The following table gives calculated values of distance to the site's neighbours and change in volume per atom for 12 point defects in crystals that contain sulfur. All calculations used SevenNet-0 and were run in SevenNet 0.13.0.

\begin{tabular}{lrrrr}
\hline
crystal & crystal structure & defect & mean distance to neighbours (Å) & change in volume (\%) \\
\hline
SrS2 & I4/mcm & P-doped, cell of 24 atoms & 2.048 & 0.36 \\
BaAl2Se2S2 & Cccm & P-doped, cell of 28 atoms & 2.320 & 0.51 \\
Mg2AlAgS4 & I-42m & Fe-doped, cell of 64 atoms & 2.345 & -0.62 \\
Li8TeS3 & Pm-3m & As-doped, cell of 48 atoms & 2.519 & -0.90 \\
Al2CS & R3m & Br-doped, cell of 28 atoms & 2.579 & 1.22 \\
ZnS & P6\_3mc & 6.25\% Sn & 2.650 & 2.84 \\
Cd4TeSe2S & P3m1 & In-doped, cell of 32 atoms & 2.659 & 0.48 \\
ScS & rock salt & 6.25\% Se & 2.723 & 1.06 \\
Mg3B2S6 & Pnnm & 8.33\% Sb & 2.748 & 1.29 \\
Cd2SeS & P-4m2 & Br-doped, cell of 32 atoms & 2.903 & 0.60 \\
ZnCd3Se2S2 & P3m1 & I-doped, cell of 32 atoms & 2.946 & 1.89 \\
Zr2SN2 & P6\_3/mmc & F-doped, cell of 40 atoms & 2.966 & -1.14 \\
\hline
\end{tabular}

The change in volume per atom and the distance to the site's neighbours show no clear relation in this table. The distance to the site's neighbours ranges from 2.048 Å for P-doped SrS2 to 2.966 Å for F-doped Zr2SN2. The mean distance to the site's neighbours is 2.836 Å over the 3 crystals that contain cadmium and 2.544 Å over the rest.